The work function and net spin moment per atom of films that contain oxygen

For 10 films that contain oxygen, the table gives the work function and net spin moment per atom. These are calculated values, obtained with PBEsol in GPAW 26.7.0.

| crystal | crystal structure | film | work function (eV) | net moment per atom (μB) |
|---|---|---|---|---|
| CrPbO4(010) | Cmmm | 13.4 Å | 5.9 | 0.32 |
| MnAsO3(11-20) | R3m | 8.2 Å | 5.2 | 0.80 |
| Zn2FeO3(110) | – | 9 Å, Fe at the surface | 4.0 | 0.67 |
| CrSnO4(100) | Cmmm | 13.0 Å | 7.1 | 0.33 |
| TiTaO4(010) | Cmmm | 6.7 Å | 4.2 | 0.14 |
| Ti2CoO3(11-20) | – | 8 Å, Co at the surface | 4.4 | 0.24 |
| Nb2VWO8(010) | Cmm2 | 3.4 Å | 5.0 | 0.16 |
| NbVO4(100) | I-4m2 | 7.7 Å | 4.4 | 0.32 |
| VO2(001) | rutile | 4.2 Å | 4.8 | 0.11 |
| Ni3Cu2O5(001) | – | 10 Å, Cu at the surface | 4.4 | 0.29 |

Across the table, the net spin moment per atom does not follow the work function in any obvious way. The work function is largest for CrSnO4(100), with 7.1 eV, and smallest for Zn2FeO3(110), with 4.0 eV.